Calculations with PBEsol in CP2K gave the formation energy and density of states near the Fermi level of 7 crystals that contain osmium, which are collected in the table. The column for mean atomic mass is obtained from the formula of each crystal and not from the calculations.

| crystal | formation energy (eV/atom) | DOS within 0.2 eV of the Fermi level (states/eV per atom) | mean atomic mass (u) |
|---|---|---|---|
| MnOsSn (P6_3/mmc) | 0.61 | 0.824 | 121.29 |
| OsRe2B2 (P4/mbm) | -0.09 | 0.569 | 116.85 |
| LuYAgOs (F-43m) | -0.24 | 0.511 | 140.49 |
| Na2VOsO6 (R-3) | -1.85 | 0.323 | 38.31 |
| Na2NbOsO6 (R-3) | -1.97 | 0.387 | 42.51 |
| Na2TaOsO6 (R-3) | -2.07 | 0.415 | 51.32 |
| Ba2TaOsO6 (P4/mmm) | -2.49 | 0.373 | 74.18 |

Among these crystals the density of states near the Fermi level is highest for MnOsSn (0.824 states/eV per atom) and lowest for Na2VOsO6 (0.323 states/eV per atom). The data show that a higher mean atomic mass is usually found alongside a higher density of states near the Fermi level. Compared with LuYAgOs, MnOsSn has a higher density of states near the Fermi level, 0.824 states/eV per atom against 0.511 states/eV per atom. Its mean atomic mass, however, is lower: 121.29 u against 140.49 u. For the 4 entries that contain oxygen, the mean density of states near the Fermi level comes to 0.374 states/eV per atom. The rest of the table averages 0.635 states/eV per atom. The series Na2VOsO6 0.323 states/eV per atom, Na2NbOsO6 0.387 states/eV per atom, Na2TaOsO6 0.415 states/eV per atom replaces one element by the next heavier member of its group each time. The density of states near the Fermi level increases at every step.